Below are the product of resistivity and mean free path and c-axis Drude plasma energy of 13 crystals of space group P4/nmm, all computed with r2SCAN using the unnamed code.

```
crystal  resistivity × mean free path (×10⁻¹⁶ Ω m²)  c-axis Drude plasma energy (eV)
TaNb                                          4.551                              8.3
Cu2Sn                                         8.304                              7.6
MgAu                                          9.721                              7.1
PtRh                                          4.591                              6.7
TaSiGe                                       13.415                              4.8
Nb2Pd                                         9.992                              4.0
RuMoN                                         7.526                              3.8
TiTaCu                                        7.939                              3.4
NiRuGe                                       18.085                              3.1
TaSiAs                                       32.166                              3.1
HfTaSi                                       16.501                              2.9
TiVGe                                        13.595                              2.8
YTiGa                                        18.787                              2.1
```

Product of resistivity and mean free path and c-axis Drude plasma energy mostly run opposite: a larger product of resistivity and mean free path usually comes with a lower c-axis Drude plasma energy. Not all crystals follow this. MgAu has a larger product of resistivity and mean free path than RuMoN (9.721 ×10⁻¹⁶ Ω m² against 7.526 ×10⁻¹⁶ Ω m²) but a higher c-axis Drude plasma energy (7.1 eV against 3.8 eV). The c-axis Drude plasma energy averages 2.8 eV among the 3 crystals that contain titanium and 5.1 eV among the rest. TaNb has the highest c-axis Drude plasma energy in the table, 8.3 eV, and YTiGa the lowest c-axis Drude plasma energy, 2.1 eV.